Computed defect formation energy and density of states near the Fermi level for a set of point defects in crystals that contain titanium

The table below lists the defect formation energy and density of states near the Fermi level of 17 point defects in crystals that contain titanium, as calculated with r2SCAN in VASP 6.6.1.

```
crystal	crystal structure	defect	defect formation energy (eV)	DOS within 0.4 eV of the Fermi level (states/eV per atom)
Zr2HfTiN4	Pmm2	N vacancy (site 1 of 4), cell of 31 atoms	3.611	0.375
Ti3MoSi4	Pm	Ti vacancy (site 1 of 3), cell of 31 atoms	2.643	0.497
TiH2	fluorite	H vacancy, cell of 47 atoms	-0.056	0.460
Ti2CoNi2Si4	P3m1	Ni-on-Co antisite, cell of 36 atoms	-0.290	0.258
ZrTiWSi6	P2	Si vacancy (next to 9 Si, 1 Ti, 1 W and 3 Zr), cell of 35 atoms	2.228	0.340
HfTiSi3Ge	Cm	Ge vacancy (next to 4 Hf, 2 Si and 2 Ti), cell of 23 atoms	0.787	0.284
Ti5AlSb2	I4/mcm	Al vacancy, cell of 31 atoms	3.398	0.953
TiPd5Si	P4/mmm	Pd interstitial, cell of 29 atoms	1.419	0.327
Ti	hcp	H interstitial, cell of 37 atoms	-0.511	1.059
Ti4As3	I-43d	Ti vacancy, cell of 27 atoms	-0.377	0.715
HfTi5W2C8	C2/m	Ti vacancy (site 3 of 3), cell of 31 atoms	8.224	0.284
Hf3TiN4	Pm-3m	H interstitial, cell of 33 atoms	1.626	0.344
TiNbAlC	P-3m1	C interstitial, cell of 33 atoms	1.439	0.357
Ti3IrSi4	Pm	Si vacancy (site 2 of 4), cell of 31 atoms	1.145	0.529
Hf2Ti4C3N3	Cm	H interstitial, cell of 25 atoms	1.494	0.294
Hf3TiC2N2	R3m	N-on-C antisite (next to 3 Hf and 3 Ti), cell of 32 atoms	-1.609	0.265
YTiGe	P4/nmm	Y interstitial, cell of 25 atoms	4.085	0.812
```

In this table, density of states near the Fermi level and defect formation energy show no clear relation to each other. The highest defect formation energy in this set belongs to the Ti vacancy in HfTi5W2C8 (8.224 eV), and the lowest defect formation energy belongs to the N-on-C antisite in Hf3TiC2N2 (-1.609 eV).